## Table of exciton binding energy and energy of the first bright exciton for elemental crystals

For each of 7 elemental crystals the table gives exciton binding energy and energy of the first bright exciton from HSE06+BSE calculations run in VASP 6.6.1. Before the property calculations, each structure was relaxed with HSE06+D3.

| crystal | structure | binding energy of the lowest direct exciton (eV) | first bright exciton (eV) |
|---|---|---|---|
| He | fcc | 5.63 | 15.33 |
| Kr | bcc | 2.03 | 6.61 |
| S | P3_221 | 0.76 | 3.00 |
| N | Immm | 6.40 | 7.64 |
| Kr | hcp | 2.01 | 6.64 |
| Ne | fcc | 3.98 | 10.68 |
| S | R-3 | 1.06 | 3.07 |

In this table, a larger exciton binding energy usually comes with a higher energy of the first bright exciton. Not every pair fits. Although the exciton binding energy of Kr (bcc) is larger than that of Kr (hcp) (2.03 eV, 2.01 eV), its energy of the first bright exciton, 6.61 eV, is lower than the 6.64 eV of Kr (hcp). The largest exciton binding energy belongs to N, at 6.40 eV, and the smallest exciton binding energy to S (P3_221), at 0.76 eV.